### Computed gap between filled and empty levels and maximum atomic spin moment for point defects in crystals that contain zinc

The gap between filled and empty levels and maximum atomic spin moment of 11 point defects in crystals that contain zinc fill the table below. None of these numbers is measured. CP2K 2026.2 computes them all with PBE+D3. A prior relaxation with PBEsol fixes the crystal structures used here.

```
crystal,crystal structure,defect,gap between filled and empty levels (eV),max. spin moment of an atom (μB)
Zn3HgTe2Se2,Pmm2,"Zn vacancy (site 3 of 3), cell of 31 atoms",0.00,0.00
Zn5CdS6,P3m1,"Zn vacancy (site 3 of 5), cell of 35 atoms",0.00,0.00
Zn2CuAs2O8,P-1,"P-doped, cell of 26 atoms",0.00,0.00
ZnSi2SnO7,C2,"Sb-doped, cell of 33 atoms",0.00,0.50
InGaZnO4,R3m,"Zn vacancy, cell of 27 atoms",0.06,0.50
Zn2SeS,R3m,"Sb-doped, cell of 28 atoms",0.11,0.51
MgZnSi2O6,R3,"Sb-doped, cell of 40 atoms",0.15,0.40
Mg4ZnO5,Immm,"N-doped, cell of 50 atoms",0.21,0.59
Mg3Zn2HgO6,C2,"N-doped, cell of 36 atoms",0.39,0.69
Mg3ZnF8,Immm,"F vacancy (site 2 of 3), cell of 35 atoms",0.52,0.71
ZnAl2O4,spinel,"H interstitial, cell of 29 atoms",0.62,0.67
```

The 4 crystals that contain magnesium have a mean maximum atomic spin moment of 0.60 μB, while the others average 0.31 μB. Where the maximum atomic spin moment is larger, the gap between filled and empty levels tends to be larger too. The trend does not hold for Sb-doped ZnSi2SnO7 and Sb-doped MgZnSi2O6. The maximum atomic spin moment of Sb-doped ZnSi2SnO7 (0.50 μB) exceeds that of Sb-doped MgZnSi2O6 (0.40 μB), while the gap between filled and empty levels of Sb-doped ZnSi2SnO7 (0.00 eV) is smaller than the 0.15 eV of Sb-doped MgZnSi2O6.